Table 1 gives calculated values of mean nearest-neighbour distance and band gap for 14 crystals that contain rubidium. The calculations used r2SCAN and were run in VASP.

```
crystal                    mean nearest-neighbour distance (Å)  band gap (eV)
Rb2KBi (F-43m)                                           3.832          0.691
RbK2Bi (Heusler)                                         3.763          0.758
Rb2IBr (P4/mmm)                                          3.596          4.563
CsRbPb2Br6 (P4/mmm)                                      3.208          2.038
Cs2RbBiCl6 (Fm-3m)                                       3.015          4.447
RbVBr3 (P6_3/mmc)                                        2.861          1.627
CsRbPt3S4 (Cmmm)                                         2.650          1.728
CsRbPdCl6 (F-43m)                                        2.612          1.534
Cs2RbBiF6 (Fm-3m)                                        2.539          5.265
RbCaF3 (cubic perovskite)                                2.414          7.391
Rb2NaCoF6 (Fm-3m)                                        2.166          0.000
Rb2NbVO6 (Fm-3m)                                         2.107          0.852
Rb2BiAsO6 (Fm-3m)                                        2.106          0.000
RbSrCO3F (P-6m2)                                         1.851          4.754
```

The band gap and the mean nearest-neighbour distance do not appear to be related in any clear way in these data. Of the crystals listed, Rb2KBi has the largest mean nearest-neighbour distance, at 3.832 Å. The smallest mean nearest-neighbour distance belongs to RbSrCO3F, at 1.851 Å.